## Computed minimum direct gap, ionisation energy and electron affinity for films that contain fluorine

The table collects the calculated minimum direct gap, ionisation energy and electron affinity of 13 films that contain fluorine, obtained with HSEsol as implemented in VASP. The crystal structures had previously been relaxed with PBEsol.

| crystal | crystal structure | film | minimum direct gap (eV) | ionisation energy (eV) | electron affinity (eV) |
|---|---|---|---|---|---|
| Ca6Pb4S5F10(11-20) | – | 10 Å, Pb at the surface | 3.21 | 5.526 | 2.458 |
| MgZnNF(11-20) | P-6m2 | 3.5 Å | 3.67 | 6.020 | 2.531 |
| CaF2(010) | Pnma | 7.1 Å | 8.48 | 9.530 | 1.067 |
| NaAgH2F4(010) | C2/m | 5.3 Å | 4.79 | 7.168 | 2.391 |
| PbF2(001) | P2_12_12_1 | 4.0 Å | 6.47 | 7.478 | 1.322 |
| SnF2(001) | P2_12_12_1 | 16.3 Å | 4.82 | 6.324 | 2.067 |
| SrCdF4(11-20) | R-3m | 7.9 Å | 6.33 | 8.182 | 2.140 |
| Ca2SF2(11-20) | – | 10 Å, Ca at the surface | 4.01 | 5.243 | 1.242 |
| Sr2Zn2SbAsF2(100) | – | 8 Å, Sb at the surface | 1.22 | 3.634 | 2.548 |
| SrF2(111) | fluorite | 10.0 Å | 8.37 | 9.393 | 1.089 |
| Ca2BrF3(010) | – | 7 Å, Br at the surface | 6.52 | 8.433 | 1.963 |
| Ca2ClF3(010) | – | 7 Å, Cl at the surface | 7.51 | 9.097 | 1.625 |
| Sr2Zn2BiAsF2(100) | – | 8 Å, Bi at the surface | 0.68 | 3.128 | 2.454 |

The largest electron affinity in the table is found for Sr2Zn2SbAsF2(100) (2.548 eV), and the smallest electron affinity for CaF2(010) (1.067 eV). In most cases, the minimum direct gap is smaller where the electron affinity is larger. An exception to this tendency is provided by SrCdF4(11-20) and Ca2SF2(11-20): SrCdF4(11-20) has the larger electron affinity of the two (2.140 eV against 1.242 eV), yet its minimum direct gap (6.33 eV) is larger than that of Ca2SF2(11-20) (4.01 eV). For the remaining crystals the mean electron affinity is 1.736 eV, whereas for the 3 crystals that contain zinc it is 2.511 eV.